For 9 single layers I computed mean nearest-neighbour distance, effective electron mass and effective hole mass at the r2SCAN+D3(BJ)-ATM level in the unnamed code. The table gives the values.

| crystal | mean nearest-neighbour distance (Å) | electron mass (mₑ) | hole mass (mₑ) |
|---|---|---|---|
| GeBiTe3 | 2.6669 | 0.1 | 0.672 |
| InSe | 2.6446 | 0.2 | 3.712 |
| GaSe | 2.4448 | 0.2 | 2.518 |
| ZrS3 | 2.3367 | 0.5 | 0.519 |
| Zr4IN4Cl3 | 2.3283 | 0.4 | 0.515 |
| Zr8IBrN8Cl6 | 2.3188 | 0.4 | 0.508 |
| Zr4BrN4Cl3 | 2.3105 | 0.4 | 0.499 |
| ZrTiS6 | 2.2909 | 0.7 | 0.497 |
| TiS3 | 2.2423 | 0.6 | 0.470 |

The largest value of mean nearest-neighbour distance in this set, 2.6669 Å, is that of GeBiTe3. The smallest, 2.2423 Å, is that of TiS3. Crystals with a larger mean nearest-neighbour distance mostly have a larger effective hole mass as well. This does not hold for GeBiTe3 and InSe. Although GeBiTe3 has the larger mean nearest-neighbour distance (2.6669 Å against 2.6446 Å), its effective hole mass of 0.672 mₑ is smaller than that of InSe, 3.712 mₑ.